# Worked example: degree of spin polarisation near the Fermi level, net spin moment per atom and Fermi velocity of crystals that contain cobalt

Using SCAN as implemented in VASP, the degree of spin polarisation near the Fermi level, net spin moment per atom and Fermi velocity were calculated for 10 crystals that contain cobalt. The results are shown below. The atomic positions and cell shapes come from an earlier relaxation with PBE.

```
crystal            degree of spin polarisation (%)  net moment per atom (μB)  mean Fermi velocity (×10⁵ m/s)
Al2CoNi (P4/mmm)                             16.00                       0.2                            6.53
Mg2Co (CdI2 type)                            30.21                       0.5                            5.65
Co2CuAg (P-6m2)                              43.10                       0.9                            5.38
CoCuPt2 (Pmmm)                               38.92                       0.7                            4.95
CoGe2 (CdI2 type)                            43.58                       0.3                            4.85
Fe2CoPd (P4/mmm)                             43.06                       2.0                            4.65
Co2PdPt (P4/mmm)                             64.25                       1.2                            3.99
Co2PtRh (R-3m)                               67.79                       1.2                            3.57
CoNi2Pd (I4/mmm)                             76.58                       1.0                            2.89
Mn2CoNi (Pmm2)                                9.57                       2.1                            2.06
```

Of the crystals in the table, Mn2CoNi has the largest net spin moment per atom, 2.1 μB, and Al2CoNi the smallest, 0.2 μB. On the whole, the Fermi velocity decreases as the net spin moment per atom increases. Not every pair follows this. Although Fe2CoPd has a larger net spin moment per atom than CoNi2Pd (2.0 μB against 1.0 μB), its Fermi velocity is higher (4.65 ×10⁵ m/s against 2.89 ×10⁵ m/s). The 3 crystals that contain palladium have a mean net spin moment per atom of 1.4 μB. The others have a mean of 0.8 μB.